Listed below are 15 crystals of space group P3m1 with their Poisson's ratio and mean nearest-neighbour distance, all calculated with PET-MAD-S 1.6 in UPET 0.3.1.

| crystal | Poisson's ratio | mean nearest-neighbour distance (Å) |
|---|---|---|
| MgBeCd2Te4 | 0.336 | 2.68 |
| Cd2HgSe3 | 0.363 | 2.66 |
| MgZnPbS3 | 0.410 | 2.66 |
| CdSiSb2 | 0.355 | 2.63 |
| ZnCdHgSe3 | 0.344 | 2.56 |
| Mg2Zn2TeSe3 | 0.316 | 2.54 |
| MgZnCd4S6 | 0.367 | 2.47 |
| ZnCdSeS | 0.343 | 2.44 |
| BeCd3SeS3 | 0.400 | 2.41 |
| Zn4TeSeS2 | 0.295 | 2.39 |
| HfNbCN | 0.242 | 2.24 |
| YScAlN3 | 0.236 | 2.22 |
| Al2PN | 0.268 | 2.02 |
| InAlN2 | 0.290 | 1.95 |
| Mo3Si5C8 | 0.277 | 1.91 |

Poisson's ratio and mean nearest-neighbour distance tend to rise together here: where the Poisson's ratio is higher, the mean nearest-neighbour distance is usually larger too. Consider BeCd3SeS3 and MgBeCd2Te4. Although the Poisson's ratio of BeCd3SeS3 is higher (0.400 against 0.336), its mean nearest-neighbour distance is smaller: 2.41 Å against 2.68 Å. Crystals that contain nitrogen, 4 in all, reach a mean Poisson's ratio of 0.259. The remaining ones come to 0.346. Values of Poisson's ratio range from 0.236 for YScAlN3 up to 0.410 for MgZnPbS3.